### Density of states near the Fermi level, density and mean nearest-neighbour distance of crystals of two elements

I ran r2SCAN calculations in VASP 6.6.1 for 17 crystals of two elements. The table gives their density of states near the Fermi level, density and mean nearest-neighbour distance.

```
crystal	DOS within 0.2 eV of the Fermi level (states/eV per atom)	density (g/cm³)	mean nearest-neighbour distance (Å)
VO (Pm-3m)	0.55	5.627	1.9494
MnCo (WC type)	1.29	9.362	2.4115
NiCu2 (Immm)	0.53	9.292	2.4882
Ga2Re (P6_3/mmc)	0.33	11.257	2.4940
Ge3Sn (R3m)	0.03	5.396	2.5114
ThNi2 (P6/mmm)	1.07	10.680	2.5750
Ta3Ge (Pm-3n)	1.00	14.958	2.6514
ThC (rock salt)	0.39	10.507	2.6817
RuRe3 (Imm2)	0.67	19.018	2.6892
Zn3W (Cu3Au type)	0.20	11.304	2.7023
HfZn2 (cubic Laves)	1.08	10.656	2.7212
NbMo (Imm2)	0.61	9.391	2.7483
TiTe (NiAs type)	0.74	6.824	2.7934
LiAg3 (I4/mmm)	0.28	8.292	2.8532
AgAu (WC type)	0.27	14.489	2.9040
Cd3Bi2 (Pn-3m)	0.34	7.481	3.0081
NaSn2 (I4/mmm)	0.43	5.205	3.1754
```

The density ranges from 5.205 g/cm³ for NaSn2 to 19.018 g/cm³ for RuRe3. I see no clear relation between density of states near the Fermi level and density in this table.